The table lists the minimum direct gaps of 6 crystals of space group P-6m2, as calculated with HSEsol in VASP. The crystal structures had been relaxed with r2SCAN+rVV10 before these calculations were made. It should be kept in mind that the mean atomic mass is given by the formula alone.

| crystal | mean atomic mass (u) | minimum direct gap (eV) |
|---|---|---|
| B3PN2 | 15 | 0.3 |
| ZnSnTeSe | 98 | 0.9 |
| GeSnTeSe | 99 | 1.2 |
| ScPbPI2 | 107 | 1.4 |
| ScPbPCl2 | 71 | 1.6 |
| ScPbPBr2 | 89 | 1.7 |

For ScPbPBr2 a minimum direct gap of 1.7 eV was obtained, the largest in the set, and for B3PN2 one of 0.3 eV, the smallest. Across these crystals, the minimum direct gap gives no clear indication of the mean atomic mass. For the 3 entries that contain lead, the mean minimum direct gap comes to 1.6 eV. The other entries give a mean of 0.8 eV. No monotonic trend of the minimum direct gap is found down the group in the series ScPbPCl2 1.6 eV, ScPbPBr2 1.7 eV, ScPbPI2 1.4 eV.